Summary of band gap and mean nearest-neighbour distance for sheets that contain tellurium

The band gap and mean nearest-neighbour distance of 6 sheets that contain tellurium were calculated with GPAW at the PBE level and are collected in the table.

```
crystal      band gap (eV)  mean nearest-neighbour distance (Å)
GeSn3TeSe2S          1.028                                 2.67
ScGeSbTe4            0.740                                 2.95
Ga4Te3Se2S           0.183                                 2.50
Hf2TeSe2S            0.000                                 2.65
ReWMo2Te8            0.000                                 2.71
HfTiTe4              0.000                                 2.82
```

We see no obvious link between mean nearest-neighbour distance and band gap in this set.